### Basal-plane Drude plasma energy, c-axis product of resistivity and mean free path and mean nearest-neighbour distance in a set of crystals that contain iridium

I calculated the basal-plane Drude plasma energy, c-axis product of resistivity and mean free path and mean nearest-neighbour distance of 9 crystals that contain iridium with PBE in VASP 6.6.1 and list the results in the table below. I list the mean atomic mass for reference. It follows from the chemical formula rather than from the calculations.

| crystal | structure | mean atomic mass (u) | basal-plane Drude plasma energy (eV) | c-axis product of resistivity and mean free path (×10⁻¹⁶ Ω m²) | mean nearest-neighbour distance (Å) |
|---|---|---|---|---|---|
| LaIrPb3 | I4mm | 190.5 | 2.6 | 30.210 | 2.851 |
| CuAgPtIr | P3m1 | 139.7 | 5.5 | 12.786 | 2.716 |
| IrRu | P-6m2 | 146.6 | 7.8 | 5.314 | 2.675 |
| IrRu | P-3m1 | 146.6 | 8.1 | 5.863 | 2.655 |
| NiCuIr2 | I4/mmm | 126.7 | 5.6 | 7.164 | 2.626 |
| LaIrGe3 | I4mm | 109.8 | 3.4 | 18.223 | 2.610 |
| Al2CuIrRu2 | P4/mmm | 85.3 | 5.9 | 13.421 | 2.587 |
| CoIr | P-3m1 | 125.6 | 7.3 | 8.628 | 2.553 |
| IrO2 | rutile | 74.7 | 4.1 | 16.130 | 1.980 |

Crystals with a larger mean nearest-neighbour distance tend to have a higher mean atomic mass as well. An exception is found for CuAgPtIr and IrRu (P-3m1): the mean nearest-neighbour distance of CuAgPtIr is larger (2.716 Å against 2.655 Å), yet its mean atomic mass is lower (139.7 u against 146.6 u). The mean nearest-neighbour distance ranges from 1.980 Å for IrO2 to 2.851 Å for LaIrPb3.